## Calculated density of states near the Fermi level and defect formation energy of point defects in crystals that contain tantalum

For 9 point defects in crystals that contain tantalum, the table lists the density of states near the Fermi level and defect formation energy as computed with PBEsol. I ran all calculations in the unnamed code.

```
crystal,crystal structure,defect,DOS within 0.4 eV of the Fermi level (states/eV per atom),defect formation energy (eV)
TiTaC,Imma,"Ta interstitial, cell of 25 atoms",0.6,8.05
Ba2NaTa3O9,P-3m1,"Ta interstitial, cell of 31 atoms",0.2,6.39
Ta6AlSiC4,P-6m2,"Al interstitial, cell of 49 atoms",0.4,2.84
Ta5Si3,P6_3/mcm,"Si vacancy, cell of 31 atoms",0.6,2.29
TaCo6W,P-6m2,"Ta-on-Co antisite (site 2 of 2), cell of 24 atoms",0.9,1.60
TaSn2,I4/mcm,"Ta-on-Sn antisite, cell of 24 atoms",0.5,1.54
Ta3WMo2,Amm2,"Ta-on-Mo antisite (14-fold site), cell of 36 atoms",0.7,-0.03
Ta3W2,Fmmm,"Ta-on-W antisite, cell of 35 atoms",0.9,-0.09
Ta3V,P2/m,"V-on-Ta antisite (14-fold site), −0.8% biaxial strain in the (001) plane, cell of 32 atoms",1.4,-0.22
```

Of all entries, the Ta interstitial in TiTaC has the highest defect formation energy (8.05 eV) and the V-on-Ta antisite in Ta3V the lowest (-0.22 eV). I observe a tendency for the density of states near the Fermi level to decrease as the defect formation energy increases, with some exceptions. An exception is found for the Ta interstitial in TiTaC and the Al interstitial in Ta6AlSiC4: the defect formation energy of the Ta interstitial in TiTaC is higher (8.05 eV against 2.84 eV), yet its density of states near the Fermi level is higher (0.6 states/eV per atom against 0.4 states/eV per atom). The mean defect formation energy is 0.49 eV for the 3 crystals that contain tungsten and 3.48 eV for those that do not. Here the defects carry no charge, and atoms removed or added are exchanged with the pure elements.